The values below are calculated, not measured. They give the effective hole mass, volume per atom and minimum direct gap of 9 crystals of two elements, from PBE+D3 runs in CP2K. The mean atomic mass is not a calculated result. It follows from the formula.

\begin{tabular}{lrrrr}
\hline
crystal & hole mass (mₑ) & volume per atom (Å³) & minimum direct gap (eV) & mean atomic mass (u) \\
\hline
MgCl2 (rutile) & 1.52 & 22.53 & 4.155 & 31.7 \\
SiSe2 (C2) & 1.00 & 30.98 & 1.452 & 62.0 \\
BiBr3 (P-31m) & 1.15 & 35.59 & 2.464 & 112.2 \\
BiCl3 (P-31m) & 1.34 & 31.99 & 2.915 & 78.8 \\
GaN (wurtzite) & 0.41 & 11.72 & 1.707 & 41.9 \\
SiS2 (C2) & 1.29 & 25.63 & 2.241 & 30.7 \\
CaO (rock salt) & 0.85 & 13.82 & 4.023 & 28.0 \\
BSb (zinc blende) & 0.21 & 18.15 & 2.843 & 66.3 \\
BN (wurtzite) & 0.69 & 5.93 & 8.238 & 12.4 \\
\hline
\end{tabular}

The volume per atom ranges from 5.93 Å³ for BN to 35.59 Å³ for BiBr3. The mean atomic mass and the volume per atom tend to rise together. A higher mean atomic mass usually comes with a larger volume per atom. Compare GaN and SiS2: mean atomic mass 41.9 u and 30.7 u, volume per atom 11.72 Å³ and 25.63 Å³. Here the crystal with the higher mean atomic mass has the smaller volume per atom, against the trend.